Below are the outward shift of the neighbours, defect formation energy and maximum shift of a host atom of 9 point defects in crystals that contain gallium. These were computed, not measured. We used PET-OMAD-S as run in UPET.

```json
[
  {"crystal": "GaCuSe2", "crystal structure": "I-42d", "defect": "Ga-on-Cu antisite, cell of 32 atoms", "mean outward shift of neighbours (Å)": 0.101, "defect formation energy (eV)": 1.20, "max. shift of a host atom (Å)": 0.1},
  {"crystal": "Ga2InSbAs2", "crystal structure": "P3m1", "defect": "Sb-on-In antisite, cell of 24 atoms", "mean outward shift of neighbours (Å)": 0.079, "defect formation energy (eV)": 1.44, "max. shift of a host atom (Å)": 0.1},
  {"crystal": "Ga2PN", "crystal structure": "P3m1", "defect": "Ga-on-P antisite, cell of 36 atoms", "mean outward shift of neighbours (Å)": 0.077, "defect formation energy (eV)": 1.82, "max. shift of a host atom (Å)": 0.2},
  {"crystal": "GaTlAsP", "crystal structure": "R3m", "defect": "As-on-Ga antisite, cell of 28 atoms", "mean outward shift of neighbours (Å)": 0.066, "defect formation energy (eV)": 1.60, "max. shift of a host atom (Å)": 0.1},
  {"crystal": "Li3Ga2", "crystal structure": "R-3m", "defect": "Ga-on-Li antisite (next to 7 Ga and 7 Li), cell of 35 atoms", "mean outward shift of neighbours (Å)": 0.015, "defect formation energy (eV)": 0.06, "max. shift of a host atom (Å)": 0.1},
  {"crystal": "ZrAl2Ga", "crystal structure": "I4/mmm", "defect": "Al vacancy, cell of 35 atoms", "mean outward shift of neighbours (Å)": -0.046, "defect formation energy (eV)": 2.22, "max. shift of a host atom (Å)": 0.2},
  {"crystal": "Ga5SbAs4", "crystal structure": "Cm", "defect": "As vacancy (site 2 of 4), cell of 29 atoms", "mean outward shift of neighbours (Å)": -0.237, "defect formation energy (eV)": 2.92, "max. shift of a host atom (Å)": 0.7},
  {"crystal": "Ga6Sb3As2P", "crystal structure": "Cm", "defect": "Ga vacancy (site 2 of 6), cell of 23 atoms", "mean outward shift of neighbours (Å)": -0.259, "defect formation energy (eV)": 1.88, "max. shift of a host atom (Å)": 0.3},
  {"crystal": "Al2GaSb2As", "crystal structure": "Imm2", "defect": "Al vacancy, cell of 29 atoms", "mean outward shift of neighbours (Å)": -0.370, "defect formation energy (eV)": 2.40, "max. shift of a host atom (Å)": 0.4}
]
```

The outward shift of the neighbours was largest for the Ga-on-Cu antisite in GaCuSe2 (0.101 Å) and smallest for the Al vacancy in Al2GaSb2As (-0.370 Å). Outward shift of the neighbours and maximum shift of a host atom tended to move in opposite directions. A larger outward shift of the neighbours usually came with a smaller maximum shift of a host atom. Compare the Ga-on-P antisite in Ga2PN with the Ga-on-Li antisite in Li3Ga2. The outward shift of the neighbours of the Ga-on-P antisite in Ga2PN was 0.077 Å, that of the Ga-on-Li antisite in Li3Ga2 was 0.015 Å. The maximum shift of a host atom came to 0.2 Å and 0.1 Å. So the maximum shift of a host atom of the Ga-on-P antisite in Ga2PN was larger, against the tendency. The 4 crystals that contain antimony had a mean outward shift of the neighbours of -0.197 Å. The others averaged 0.043 Å.